Calculated maximum shift of a host atom and defect formation energy are given below for 9 point defects in crystals that contain magnesium. All values were obtained with SevenNet-l3i5+D3(BJ) using SevenNet.

```
crystal      crystal structure                                             defect  max. shift of a host atom (Å)  defect formation energy (eV)
MgZnO2                    P3m1  Mg-on-Zn antisite (site 2 of 4), cell of 48 atoms                          0.023                        −2.515
MgSn2O3                 P2_1/m  Mg-on-Sn antisite (site 1 of 2), cell of 24 atoms                          0.033                        −1.822
MgCl2                     R-3m                  Li interstitial, cell of 37 atoms                          0.093                        −1.534
MgGa2O4                 spinel                Mg-on-Ga antisite, cell of 28 atoms                          0.077                        −0.063
MgSn2Br6                 P-31m                       Sn vacancy, cell of 26 atoms                          0.432                         1.304
Mg2GeSnN4                   Pc          N vacancy (site 2 of 4), cell of 31 atoms                          0.309                         2.656
MgZn6Te2Se5                R3m        Te vacancy (next to 4 Zn), cell of 41 atoms                          0.844                         2.673
Mg2H2O3                  P-3m1                        H vacancy, cell of 27 atoms                          0.370                         2.825
MgO                   P4_2/mnm                       Mg vacancy, cell of 31 atoms                          0.331                         8.936
```

As a rule, though not always, a higher defect formation energy comes with a larger maximum shift of a host atom. Compare the Mg vacancy in MgO and the Sn vacancy in MgSn2Br6: the defect formation energy is higher for the Mg vacancy in MgO (8.936 eV as opposed to 1.304 eV), yet the maximum shift of a host atom of the Mg vacancy in MgO is smaller, at 0.331 Å against 0.432 Å. Of the crystals listed, the Mg vacancy in MgO has the highest defect formation energy (8.936 eV) and the Mg-on-Zn antisite in MgZnO2 the lowest (−2.515 eV). The defect formation energy of the N vacancy in Mg2GeSnN4, 2.656 eV, is close to that of the Te vacancy in MgZn6Te2Se5, 2.673 eV. Their maximum shift of a host atom, however, is quite different, at 0.309 Å and 0.844 Å.

The energies listed are for neutral defects, and the atoms removed or added are exchanged with the pure elements.